Shear modulus, longitudinal speed of sound and formation energy of crystals that contain phosphorus

For 11 crystals that contain phosphorus, we worked out the shear modulus, longitudinal speed of sound and formation energy. The method was PBE, and the program was the unnamed code. The table shows the values.

| crystal | shear modulus (GPa) | longitudinal speed of sound (km/s) | formation energy (eV/atom) |
|---|---|---|---|
| Li2TaPO6 (R3) | 128 | 7.7 | -2.290 |
| Ta4AsP3 (C2) | 118 | 5.6 | -0.844 |
| OsSbP (Pmn2_1) | 109 | 5.4 | -0.219 |
| Al2AsP (P3m1) | 42 | 6.6 | -0.550 |
| Al4GaAs4P (R3m) | 42 | 5.8 | -0.484 |
| In4AsPO10 (P1) | 40 | 4.8 | -1.595 |
| GaIn2P3 (Cm) | 36 | 5.0 | -0.278 |
| Al2GaIn3As3P3 (P31m) | 33 | 4.9 | -0.312 |
| Al2In4As5P (P1) | 31 | 4.5 | -0.324 |
| Cd2Sn2AsP3 (C2) | 27 | 4.3 | -0.125 |
| AuPS4 (I-4) | 12 | 3.1 | -0.030 |

The highest shear modulus belongs to Li2TaPO6, with 128 GPa. The lowest shear modulus belongs to AuPS4, with 12 GPa. Crystals with a higher shear modulus mostly have a higher longitudinal speed of sound as well. This is a trend, not a strict rule. Compare Ta4AsP3 with Al2AsP. The shear modulus is higher for Ta4AsP3 (118 GPa) than for Al2AsP (42 GPa). But the longitudinal speed of sound of Ta4AsP3 (5.6 km/s) is lower than that of Al2AsP (6.6 km/s).